Distance to the site's neighbours and change in volume per atom of point defects in crystals that contain magnesium

For 7 point defects in crystals that contain magnesium, we calculated the distance to the site's neighbours and change in volume per atom using PET-OMat-S as implemented in UPET, and the results are collected here.

| crystal | crystal structure | defect | mean distance to neighbours (Å) | change in volume (%) |
|---|---|---|---|---|
| MgZn3O4 | Pmc2_1 | 6.25% N | 1.98 | 0.35 |
| Mg4AsCl5 | P-62m | Br-doped, cell of 30 atoms | 2.64 | 1.51 |
| Mg3Cd3Te5Se | P3m1 | Ga-doped, cell of 36 atoms | 2.76 | -0.01 |
| Mg2CdSnSe4 | P4/mmm | 25% Cl | 2.91 | 2.90 |
| KMgF3 | cubic perovskite | Zn-doped, cell of 40 atoms | 2.06 | 0.76 |
| MgTe | NiAs type | Bi-doped, cell of 48 atoms | 2.95 | 0.53 |
| MgCdTe2 | P-4m2 | Se-doped, cell of 32 atoms | 2.68 | -1.38 |

The distance to the site's neighbours is largest for Bi-doped MgTe (2.95 Å) and smallest for MgZn3O4 with 6.25% N (1.98 Å). We find no clear connection between the distance to the site's neighbours and the change in volume per atom in this set. The mean distance to the site's neighbours comes to 2.80 Å across the 3 crystals that contain tellurium, and to 2.40 Å across the others.